# Calculated maximum shift of a host atom and outward shift of the neighbours of selenium vacancies in crystals that contain sulfur

The table gives the maximum shift of a host atom and outward shift of the neighbours of 19 selenium vacancies in crystals that contain sulfur, all of which I computed at the Stillinger-Weber level using LAMMPS.

```
crystal      crystal structure                                                                defect  max. shift of a host atom (Å)  mean outward shift of neighbours (Å)
Zn6Te3Se2S                  Pm                            Se vacancy (site 1 of 2), cell of 23 atoms                           0.10                                  0.02
Cd3Se2S                     Cm                            Se vacancy (site 3 of 4), cell of 35 atoms                           0.05                                 -0.03
ZnCd5Se5S                   Pm                            Se vacancy (site 4 of 5), cell of 23 atoms                           0.04                                 -0.03
Cd2SeS                    P3m1                                          Se vacancy, cell of 35 atoms                           0.06                                 -0.04
Cd4SeS3                   P3m1                                          Se vacancy, cell of 31 atoms                           0.06                                 -0.04
Zn6Se5S                   P3m1                            Se vacancy (site 2 of 5), cell of 35 atoms                           0.05                                 -0.04
Zn3SeS2                   P3m1                                          Se vacancy, cell of 23 atoms                           0.07                                 -0.05
Hg2SeS                    P3m1  Se vacancy, −3% biaxial strain in the (0001) plane, cell of 35 atoms                           0.09                                 -0.05
Zn2Hg2SeS3                Pmm2                                          Se vacancy, cell of 31 atoms                           0.13                                 -0.06
ZnCdSeS                   P3m1                  Se vacancy (next to 3 Cd and 1 Zn), cell of 31 atoms                           0.11                                 -0.06
Zn4SeS3                  P-43m                                          Se vacancy, cell of 31 atoms                           0.07                                 -0.07
ZnCd2SeS2                 P3m1                            Se vacancy (site 2 of 2), cell of 35 atoms                           0.14                                 -0.09
Zn3Cd3Se5S                P3m1                            Se vacancy (site 4 of 5), cell of 35 atoms                           0.12                                 -0.10
Zn2Cd2SeS3                P3m1                           Se vacancy (next to 4 Cd), cell of 47 atoms                           0.31                                 -0.23
Zn2SeS                    P3m1  Se vacancy, −3% biaxial strain in the (0001) plane, cell of 35 atoms                           0.43                                 -0.29
Hg6Te3Se2S                P3m1                            Se vacancy (site 1 of 2), cell of 35 atoms                           1.81                                 -0.39
Cd3TeSeS                  P3m1                                          Se vacancy, cell of 23 atoms                           1.45                                 -0.43
Zn2HgSeS2                 P3m1                  Se vacancy (next to 1 Hg and 3 Zn), cell of 35 atoms                           1.43                                 -0.45
Cd3HgTe2SeS                 Cm                                          Se vacancy, cell of 31 atoms                           1.63                                 -0.45
```

- Across the table, the outward shift of the neighbours and the maximum shift of a host atom broadly move in opposite directions.
- An exception: the Se vacancy in Zn6Te3Se2S has a larger outward shift of the neighbours than the Se vacancy in Cd2SeS (0.02 Å against -0.04 Å), yet its maximum shift of a host atom of 0.10 Å is larger than the 0.06 Å of the Se vacancy in Cd2SeS.
- The 4 crystals that contain tellurium have a mean outward shift of the neighbours of -0.31 Å, against -0.11 Å for the rest.